For 12 crystals of space group P-43m, the volume per atom, elastic constant C11 and elastic constant C12 were calculated with PET-OMAD-S, using UPET. The results are given in the following table.

| crystal | volume per atom (Å³) | C11 (GPa) | C12 (GPa) |
|---|---|---|---|
| HfW3C4 | 13.3 | 301 | 218.1 |
| SiC7 | 6.8 | 671 | 168.6 |
| In7Au4Sb | 23.6 | 88 | 61.1 |
| In7Au4Sn | 23.5 | 85 | 59.3 |
| GaIn3P4 | 24.0 | 96 | 52.9 |
| Ga4As3P | 22.0 | 102 | 49.7 |
| Cu3SbTe4 | 24.1 | 62 | 41.5 |
| Al4Sb3As | 27.5 | 82 | 40.6 |
| Y3ZnTlP4 | 29.0 | 64 | 32.1 |
| Na2Zn3Te4 | 29.6 | 46 | 24.8 |
| Na3LiCl4 | 26.8 | 21 | 17.7 |
| Ca4SiIBr3 | 36.8 | 46 | 16.8 |

The volume per atom and the elastic constant C12 tended to move in opposite directions: where the volume per atom was larger, the elastic constant C12 was usually lower. An exception to this tendency was In7Au4Sb: its volume per atom was larger than that of Ga4As3P (23.6 Å³ against 22.0 Å³), yet its elastic constant C12 was higher (61.1 GPa against 49.7 GPa). Among these crystals, SiC7 had the smallest volume per atom (6.8 Å³) and Ca4SiIBr3 the largest (36.8 Å³).